The table lists the gap between filled and empty levels and maximum atomic spin moment of 8 point defects in crystals that contain oxygen. All values were calculated with PBE+U in VASP 6.6.1. The input structures had been relaxed with PBE first.

| crystal | crystal structure | defect | gap between filled and empty levels (eV) | max. spin moment of an atom (μB) |
|---|---|---|---|---|
| BiFeO3 | R3c | Fe-on-Bi antisite, cell of 30 atoms | 1.53 | 4.231 |
| VCrO4 | Cmcm | 25% Mo | 0.14 | 3.070 |
| K3NaCr2O8 | P-3m1 | Cr vacancy, cell of 27 atoms | 1.74 | 1.354 |
| Ba2TiSnO6 | Fm-3m | Ti-on-Ba antisite, cell of 30 atoms | 0.13 | 1.070 |
| BaSrTi2O6 | Amm2 | 16.7% N | 0.00 | 0.481 |
| Mg3ZnO4 | R-3m | N-doped, cell of 72 atoms | 0.35 | 0.470 |
| Ba2ZnMoO6 | Fm-3m | N-doped, cell of 40 atoms | 0.00 | 0.251 |
| Zn2Al3GaO8 | R-3m | Zn-on-Al antisite, cell of 28 atoms | 0.00 | 0.132 |

Mean gap between filled and empty levels: 0.04 eV for the 3 crystals that contain barium, 0.75 eV for the others. A larger gap between filled and empty levels usually goes with a larger maximum atomic spin moment in this table. N-doped Mg3ZnO4 goes against this. Its gap between filled and empty levels is larger than that of the Ti-on-Ba antisite in Ba2TiSnO6 (0.35 eV against 0.13 eV). Yet its maximum atomic spin moment is smaller (0.470 μB against 1.070 μB).